The following table gives calculated gap between filled and empty levels and maximum atomic spin moment for 11 point defects in crystals that contain lithium. The calculations used HSE06@PBE and were carried out with GPAW 26.7.0. Structural relaxation was carried out separately, with PBE, before the properties were computed.

```
crystal     crystal structure                                                               defect  gap between filled and empty levels (eV)  max. spin moment of an atom (μB)
LiBr                   I4/mmm  Br vacancy, +2% biaxial strain in the (001) plane, cell of 31 atoms                                      0.98                             0.014
Li16Nb2N8O                R-3                                     N interstitial, cell of 28 atoms                                      1.94                             0.166
Li2BrCl                P4/mmm                                           Pb-doped, cell of 32 atoms                                      1.45                             0.207
LiF                    I4/mmm  Cd-doped, +0.5% biaxial strain in the (001) plane, cell of 32 atoms                                      1.17                             0.248
LiIO3                    P6_3                                          I vacancy, cell of 29 atoms                                      3.14                             0.267
LiHF2                    R-3m                                           Cd-doped, cell of 64 atoms                                      1.36                             0.277
LiHO                        –                                  Li vacancy, sheet, cell of 23 atoms                                      2.34                             0.288
Li2PdO2                  Immm                                            F-doped, cell of 45 atoms                                      1.11                             0.295
Li4Br3Cl                Pm-3m                                           Te-doped, cell of 32 atoms                                      1.25                             0.319
LiBiO3                   R-3c                                                              16.7% N                                      1.00                             0.339
LiTaO3                    R3c                                           Hg-doped, cell of 40 atoms                                      1.06                             0.356
```

Within the present data, the maximum atomic spin moment gives little indication of the gap between filled and empty levels. Of the crystals listed, the I vacancy in LiIO3 has the largest gap between filled and empty levels (3.14 eV) and the Br vacancy in LiBr the smallest (0.98 eV).